Mean nearest-neighbour distance and formation energy of crystals of space group P-6m2

Here we list mean nearest-neighbour distance and formation energy for 11 crystals of space group P-6m2. The calculations used PBE+D3(BJ) and were run in VASP 6.6.1. The column for mean atomic mass is taken from the formula. No calculation was needed for it.

| crystal | mean nearest-neighbour distance (Å) | formation energy (eV/atom) | mean atomic mass (u) |
|---|---|---|---|
| Re2SeS3 | 2.4169 | -0.31 | 91 |
| ZnPbSe2 | 2.5831 | -0.34 | 108 |
| VInSe2S2 | 2.5628 | -0.40 | 65 |
| WMoP2F2 | 2.4039 | -0.42 | 63 |
| LaSbTe4 | 3.1298 | -0.43 | 129 |
| ScNbI2N2 | 2.2784 | -0.60 | 70 |
| ScVTe2Se2 | 2.7078 | -0.69 | 85 |
| AlB5N6 | 1.5259 | -0.76 | 14 |
| YNbTe2Se2 | 2.8105 | -0.77 | 99 |
| IrWO4 | 2.0735 | -0.77 | 73 |
| NbSeS | 2.5182 | -1.00 | 68 |

Among these crystals, the mean nearest-neighbour distance of LaSbTe4 is largest, at 3.1298 Å. The mean nearest-neighbour distance of AlB5N6 is smallest, at 1.5259 Å. Crystals with a higher mean atomic mass mostly have a larger mean nearest-neighbour distance as well. There are exceptions. One exception is IrWO4. It has a higher mean atomic mass than VInSe2S2 (73 u against 65 u), but its mean nearest-neighbour distance is smaller (2.0735 Å against 2.5628 Å).